We calculated the ionisation energy, surface energy, electron affinity and minimum direct gap of 13 films that contain bromine with r2SCAN, running the calculations in the unnamed code. The table gathers the results.

```
crystal,crystal structure,film,ionisation energy (eV),surface energy (J/m²),electron affinity (eV),minimum direct gap (eV)
RbPb2AsBr2(11-20),P-6m2,6.4 Å,4.6,0.321,3.77,0.9
GaAgBrN(11-20),R3m,10.0 Å,6.4,0.267,5.55,0.8
RbBrO3(11-20),R3m,12.3 Å,6.9,0.217,2.28,4.6
KBrO3(11-20),R3m,5.9 Å,6.9,0.190,1.82,5.1
PbSbS2Br(100),C2/m,20.5 Å,5.2,0.181,4.27,0.9
LiBr(001),rock salt,16.5 Å,6.9,0.155,1.17,5.8
Zn6As3BrCl2(10-10),P31m,18.5 Å,4.8,0.130,4.16,0.7
Ca2BrCl3(11-20),P-6m2,4.7 Å,7.0,0.129,1.63,5.4
LiCuBrCl(11-20),P3m1,9.7 Å,5.3,0.125,2.79,2.5
Rb2SiI5Br(100),I4mm,11.8 Å,5.9,0.095,5.15,0.7
CsCaBr3(10-10),P6_3/mmc,13.4 Å,6.4,0.082,1.46,4.9
CsIBr2(11-20),R-3m,6.4 Å,6.4,0.072,4.14,2.5
BiSb2I2Br(100),P2_1,8.7 Å,5.5,0.023,4.21,1.3
```

Sort the rows by minimum direct gap and the electron affinity mostly drops as you go, so a larger minimum direct gap usually means a smaller electron affinity. Not every pair follows this rule. PbSbS2Br(100) has a larger minimum direct gap than Zn6As3BrCl2(10-10) (0.9 eV against 0.7 eV), yet its electron affinity is larger: 4.27 eV against 4.16 eV.